## Crystals of space group P4/mmm and their volume per atom and density

Below are volume per atom and density of 13 crystals of space group P4/mmm, calculated with optB86b-vdW using VASP. The mean atomic mass is not a calculated result. It follows from the formula.

| crystal | mean atomic mass (u) | volume per atom (Å³) | density (g/cm³) |
|---|---|---|---|
| RbWAs2F | 87.63 | 21.509 | 6.8 |
| RhRu | 101.99 | 13.655 | 12.4 |
| MnFeCo6 | 58.05 | 10.526 | 9.2 |
| Al7Ga | 32.32 | 16.558 | 3.2 |
| ZrNbN2 | 53.04 | 11.431 | 7.7 |
| Al2CuRh3 | 71.04 | 13.153 | 9.0 |
| Mg3ZnO4 | 25.29 | 9.554 | 4.4 |
| AgPt | 151.48 | 16.134 | 15.6 |
| RbWN2F | 63.26 | 13.755 | 7.6 |
| AgRh | 105.39 | 15.425 | 11.3 |
| RbWP2F | 70.05 | 19.974 | 5.8 |
| AlNi5As | 56.48 | 12.038 | 7.8 |
| Al7Sn | 38.45 | 17.978 | 3.6 |

On the whole, density follows mean atomic mass: where the mean atomic mass is higher, the density tends to be higher. RbWAs2F and MnFeCo6 go against this: RbWAs2F has the higher mean atomic mass of the two (87.63 u against 58.05 u), yet its density is lower, 6.8 g/cm³ against 9.2 g/cm³.

RbWAs2F is the less dense of the two even with heavier atoms. The reason is the room they take, 21.509 Å³ per atom compared with 10.526 Å³ for MnFeCo6, because density is mass per atom over volume per atom. Split by whether they contain rhodium, the crystals differ in mean density: 10.9 g/cm³ for those 3, 7.2 g/cm³ for the others. The density changes without a fixed direction along RbWN2F 7.6 g/cm³, RbWP2F 5.8 g/cm³, RbWAs2F 6.8 g/cm³, in which a single element moves down its group.